We calculate the Debye temperature, shear modulus and density of 7 crystals of space group Pnma that contain oxygen. We use PBE and run the calculations in the unnamed code. The table below shows the results. The mean atomic mass is not a calculated result. It follows from the formula alone.

| crystal | elastic Debye temperature (K) | mean atomic mass (u) | shear modulus (GPa) | density (g/cm³) |
|---|---|---|---|---|
| SrZnO2 | 415.4 | 46.2 | 50 | 5.41 |
| AlHO2 | 967.8 | 15.0 | 110 | 3.28 |
| SrMgO2 | 443.5 | 36.0 | 45 | 4.21 |
| YCoO3 | 588.1 | 39.2 | 93 | 6.21 |
| ScHO2 | 648.6 | 19.5 | 58 | 3.21 |
| CrHO2 | 728.9 | 21.3 | 85 | 4.25 |
| GaHO2 | 614.9 | 25.7 | 72 | 4.99 |

The shear modulus of AlHO2 is 110 GPa. This is the highest value here. The lowest value belongs to SrMgO2, at 45 GPa. The table shows a trend. The shear modulus is usually higher in crystals whose Debye temperature is higher. YCoO3 has a Debye temperature of 588.1 K and a shear modulus of 93 GPa. ScHO2 has a higher Debye temperature, 648.6 K. Its shear modulus, 58 GPa, is nonetheless lower. This pair goes against the trend.

PBE tends to overestimate volumes slightly. As a result, its densities are slightly too low.